Below are volume per atom and density for 10 crystals of space group P-43m, as obtained from calculations with PBE in the unnamed code. Unlike the other columns, the mean atomic mass does not come from the calculations but from the formula.

| crystal | volume per atom (Å³) | density (g/cm³) | mean atomic mass (u) |
|---|---|---|---|
| K4CuPb | 71.53 | 1.65 | 71.2 |
| Be3S5 | 16.72 | 2.33 | 23.4 |
| Al3BP4 | 18.36 | 2.44 | 27.0 |
| Al3BAs4 | 20.90 | 3.89 | 48.9 |
| Al3BSb4 | 26.95 | 4.46 | 72.3 |
| Ge7Sn | 25.42 | 5.12 | 78.4 |
| Ga3BAs4 | 20.93 | 5.15 | 65.0 |
| Cd3Te5 | 39.24 | 5.16 | 121.9 |
| Ga4Sb3As | 28.36 | 5.26 | 89.9 |
| Be4PtGe3 | 15.55 | 5.99 | 56.1 |

Crystals with a higher mean atomic mass tend to have a larger volume per atom as well. Compared with K4CuPb, Ge7Sn has a higher mean atomic mass (78.4 u against 71.2 u) but a smaller volume per atom (25.42 Å³ against 71.53 Å³), contrary to the tendency. Be4PtGe3 and Al3BP4 also depart from the tendency. Be4PtGe3 has the higher mean atomic mass, 56.1 u compared with 27.0 u, but its volume per atom of 15.55 Å³ is smaller than the 18.36 Å³ of Al3BP4.